Computed maximum zone-centre phonon frequency without LO shift, shear modulus, elastic constant C12 and mean nearest-neighbour distance for crystals that contain iridium

The table below lists the maximum zone-centre phonon frequency without LO shift, shear modulus, elastic constant C12 and mean nearest-neighbour distance of 19 crystals that contain iridium, calculated with PET-OMat-S in UPET.

```
crystal                max. phonon at Γ, no LO shift (cm⁻¹)  shear modulus (GPa)  C12 (GPa)  mean nearest-neighbour distance (Å)
CuPtIr (half-Heusler)                                265.77                26.39      168.1                                 2.49
NiIr2Si6 (I4/mmm)                                    378.25                36.41      117.8                                 2.42
CoIr2Si6 (P-3m1)                                     360.27                44.64      118.2                                 2.38
CoNiIrSi6 (I4mm)                                     377.09                46.06       98.2                                 2.35
Al4Ni3Cu2Ir (P3m1)                                   380.25                46.97      123.0                                 2.42
Al2CuIr (P6_3mc)                                     379.81                47.14      104.1                                 2.51
Al6Co2NiIr3 (P-3m1)                                  342.43                51.19      149.9                                 2.55
Al3CoNiIr (P3m1)                                     359.45                52.90      131.3                                 2.51
NbAl2Ir (I-4m2)                                      343.00                53.44      180.5                                 2.75
Co2IrSi6 (P-3m1)                                     360.49                53.50       83.6                                 2.32
Li3Ti2Ir3B (R3m)                                     698.71                56.63      102.0                                 2.17
Al3CoPtIr (P4mm)                                     387.34                57.86      130.3                                 2.56
Cu2Ir (I4/mmm)                                       236.83                67.71      151.2                                 2.58
Al3NiPtIr (P4mm)                                     377.51                68.39      142.2                                 2.57
Li2IrOsO6 (R3)                                       686.17                76.58       71.8                                 1.93
SmScIr4 (F-43m)                                      225.09                78.64      158.9                                 2.81
Pt2RhIr (P3m1)                                       214.95                79.83      193.3                                 2.71
Cu2RhIr (P3m1)                                       242.39                90.67      149.7                                 2.61
MnNi5Ir6 (P4/mmm)                                    274.42               130.02      134.5                                 2.59
```

The elastic constant C12 ranges from 71.8 GPa for Li2IrOsO6 to 193.3 GPa for Pt2RhIr. In most cases, a larger mean nearest-neighbour distance is accompanied by a higher elastic constant C12. MnNi5Ir6 departs from this tendency: its mean nearest-neighbour distance is larger than that of CuPtIr (2.59 Å against 2.49 Å), yet its elastic constant C12 is lower (134.5 GPa against 168.1 GPa). Although the mean nearest-neighbour distance of CuPtIr (2.49 Å) is close to that of Al2CuIr (2.51 Å), the two differ markedly in elastic constant C12, with 168.1 GPa and 104.1 GPa.